The table below lists the ionisation energy, mean nearest-neighbour distance and band gap of 13 films with (11-20) faces, all calculated with PBEsol in VASP.

```
crystal              crystal structure                    film  ionisation energy (eV)  mean nearest-neighbour distance (Å)  band gap (eV)
Ga2InBiSb2(11-20)                 P3m1                   8.9 Å                   4.411                                2.689           0.43
MgZnCdO3(11-20)                   P3m1                   9.3 Å                   5.132                                2.039           0.68
GaAgO2(11-20)                     R-3m                   7.5 Å                   5.244                                1.948           0.72
AlGaInN3(11-20)                   P3m1                   4.9 Å                   5.189                                1.888           0.81
SrCuSb(11-20)                 P6_3/mmc                   4.5 Å                   3.889                                2.668           1.09
Al2GaSb3(11-20)                   P3m1                   4.4 Å                   5.044                                2.617           1.27
Zn5Cd3Sn2O10(11-20)                  –  8 Å, Sn at the surface                   5.411                                1.986           1.36
Zn2AsI(11-20)                     P3m1                   8.3 Å                   5.199                                2.442           1.57
Al2AsP(11-20)                     P3m1                   9.8 Å                   5.596                                2.366           1.60
MgCd3Te2S2(11-20)                  R3m                   4.3 Å                   5.796                                2.542           2.24
Al2O3(11-20)                       R-3                   4.8 Å                   7.031                                1.756           3.51
KBrF6(11-20)                       R-3                  11.3 Å                   8.530                                1.999           3.69
CsClO3(11-20)                      R3m                  12.7 Å                   6.417                                1.826           5.24
```

Next, compare band gap and ionisation energy. In this table, a larger band gap usually goes along with a higher ionisation energy. Looking closely, SrCuSb(11-20) and MgZnCdO3(11-20) do not fit the pattern. The band gap is 1.09 eV for SrCuSb(11-20) and 0.68 eV for MgZnCdO3(11-20), while the ionisation energy is 3.889 eV for SrCuSb(11-20) and 5.132 eV for MgZnCdO3(11-20), so the ionisation energy of SrCuSb(11-20) is lower. Likewise, comparing Al2GaSb3(11-20) and GaAgO2(11-20) shows that the tendency does not always hold. The band gap is larger for Al2GaSb3(11-20) (1.27 eV) than for GaAgO2(11-20) (0.72 eV), but the ionisation energy is lower for Al2GaSb3(11-20) (5.044 eV) than for GaAgO2(11-20) (5.244 eV). The 4 crystals that contain gallium have a mean band gap of 0.81 eV. For the others, the mean is 2.33 eV. Looking down the column, CsClO3(11-20) has the largest band gap in the table (5.24 eV), while Ga2InBiSb2(11-20) has the smallest (0.43 eV).